The following table gives calculated values for the formation energy and electronic permittivity of 9 crystals of space group Imma. The calculations were carried out in VASP with PBEsol.

| crystal | formation energy (eV/atom) | electronic relative permittivity |
|---|---|---|
| Y2HfTiO7 | −3.573 | 5.22 |
| SrZrO3 | −3.411 | 4.67 |
| BaZrO3 | −3.396 | 4.94 |
| SrSnO3 | −2.349 | 4.43 |
| AlInO3 | −2.334 | 4.46 |
| ZnAlGaO4 | −2.305 | 3.81 |
| MgZnGeO4 | −1.997 | 3.99 |
| InGaZnO4 | −1.712 | 4.52 |
| Li2HSeCl | −1.075 | 3.02 |

The formation energy ranges from −3.573 eV/atom for Y2HfTiO7 to −1.075 eV/atom for Li2HSeCl. The table suggests an inverse connection between formation energy and electronic permittivity. Crystals with a higher formation energy usually show a lower electronic permittivity. The tendency does not hold for every pair. Compare InGaZnO4 and SrSnO3: InGaZnO4 has the higher formation energy (−1.712 eV/atom against −2.349 eV/atom), while its electronic permittivity is higher (4.52 against 4.43).